### Calculation of mean nearest-neighbour distance and density for crystals of the CsCl type

For 8 crystals of the CsCl type, the mean nearest-neighbour distance and density were calculated with PET-OMat-S using UPET 0.3.1, and the values are given below.

```
crystal,mean nearest-neighbour distance (Å),density (g/cm³)
FeMo,2.608,9.23
CrW,2.622,14.11
MnPt,2.704,13.64
TlCl,3.376,6.72
TlBr,3.509,7.09
ThLa,3.557,8.89
InI,3.669,5.28
TlI,3.712,6.98
```

For TlI a mean nearest-neighbour distance of 3.712 Å was obtained, the largest in the set, and for FeMo one of 2.608 Å, the smallest. Where the mean nearest-neighbour distance is larger, the density is mostly lower.

An exception is found in ThLa and TlCl: the mean nearest-neighbour distance of ThLa is larger (3.557 Å against 3.376 Å), yet its density is higher (8.89 g/cm³ against 6.72 g/cm³). The mean nearest-neighbour distance of FeMo, 2.608 Å, is close to that of CrW, 2.622 Å. The density, however, is 9.23 g/cm³ for FeMo and 14.11 g/cm³ for CrW. The mean nearest-neighbour distance is seen to rise at every step of the series TlCl 3.376 Å, TlBr 3.509 Å, TlI 3.712 Å, in which a single element is replaced by the next one down its group.